The values in the table were obtained from PET-OMat-S calculations in UPET 0.3.1 and cover the mean nearest-neighbour distance and bulk modulus of 10 crystals that contain carbon. Unlike the other columns, the mean atomic mass did not come from the calculations. It followed directly from the formula.

```
crystal       structure  mean nearest-neighbour distance (Å)  mean atomic mass (u)  bulk modulus (GPa)
TaW3CN3            P3m1                                 2.18                  98.3              354.02
TaC         zinc blende                                 2.09                  96.5              219.62
Ta7NbC8            C2/m                                 2.23                  91.0              314.59
Hf2VC3           P2_1/m                                 2.20                  74.0              244.50
TaNb2C3            Amm2                                 2.27                  67.1              267.14
Nb3AlC2N2            Cm                                 2.16                  44.7              244.91
SiSnC2           P6_3mc                                 1.97                  42.7              156.70
Si3Ge2C3           Fmm2                                 2.00                  33.2              147.75
V3C2F             P-4m2                                 2.13                  32.6              153.25
ZrHfSi8C10           Cm                                 1.92                  30.7              185.88
```

TaW3CN3 gave the highest bulk modulus of all the crystals listed (354.02 GPa), and Si3Ge2C3 gave the lowest bulk modulus (147.75 GPa). Across the table, the bulk modulus was generally higher for crystals whose mean atomic mass was higher. Against this tendency, TaC had a higher mean atomic mass than TaNb2C3 (96.5 u against 67.1 u) but a bulk modulus that was lower (219.62 GPa against 267.14 GPa). Si3Ge2C3 and ZrHfSi8C10 were a further exception: Si3Ge2C3 had the higher mean atomic mass of the two (33.2 u against 30.7 u), yet its bulk modulus was lower than that of ZrHfSi8C10 (147.75 GPa against 185.88 GPa).